I ran PBE+D3(BJ) calculations in GPAW for 8 crystals of space group P6_3/mmc, and the table collects their band gaps. All structures come from an earlier relaxation with PBE. The mean atomic mass needs no calculation and follows directly from each formula. With PBE+D3(BJ), the calculated band gaps usually come out smaller than the measured values.

| crystal | mean atomic mass (u) | band gap (eV) |
|---|---|---|
| Sn | 119 | 0.00 |
| HgBiO2 | 110 | 0.00 |
| InBiO2 | 89 | 0.00 |
| GaAgO2 | 52 | 0.55 |
| CaClF | 32 | 5.54 |
| LiGaC | 30 | 1.13 |
| LiAlC | 15 | 1.85 |
| LiBC | 10 | 0.91 |

Crystals with a higher mean atomic mass mostly have a smaller band gap, though not in every case. One exception is CaClF: its mean atomic mass is higher than that of LiBC (32 u against 10 u), yet its band gap is larger (5.54 eV against 0.91 eV).

I do not find a consistent direction in the band gap along LiBC 0.91 eV, LiAlC 1.85 eV, LiGaC 1.13 eV, even though only one element moves down its group. Averaged over the 3 crystals that contain oxygen, the band gap is 0.18 eV, against 1.89 eV for the rest.